Minimum direct gap and energy above the bulk of sheets that contain indium

Below are minimum direct gap and energy above the bulk of 10 sheets that contain indium. The values come from PBE+D3(BJ) calculations run in VASP.

| crystal | form | minimum direct gap (eV) | energy above the bulk (J/m²) |
|---|---|---|---|
| GaIn5Se4S2 | single layer | 1.8 | 0.30 |
| InClO | single layer | 2.8 | 0.20 |
| Ga5InSe4S2 | 2 layers | 1.6 | 0.30 |
| In4TeSe2S | 2 layers | 1.1 | 0.29 |
| InSb3Te6 | 2 layers | 0.5 | 0.48 |
| AlInS3 | 3 layers | 1.6 | 0.32 |
| InSbTe2S | 2 layers | 0.8 | 0.38 |
| In2Se2S | 2 layers | 0.8 | 0.32 |
| In6TeSe2S3 | 2 layers | 1.1 | 0.30 |
| GaIn5Se6 | 2 layers | 1.1 | 0.31 |

- The highest energy above the bulk in the table belongs to InSb3Te6 (0.48 J/m²), the lowest to InClO (0.20 J/m²).
- A higher energy above the bulk generally goes with a smaller minimum direct gap, though not in every case.
- The tendency does not hold for AlInS3 and In4TeSe2S. Despite a higher energy above the bulk (0.32 J/m² against 0.29 J/m²), AlInS3 has a larger minimum direct gap, 1.6 eV against 1.1 eV.
- The 4 crystals that contain tellurium have a mean energy above the bulk of 0.36 J/m². The others average 0.29 J/m².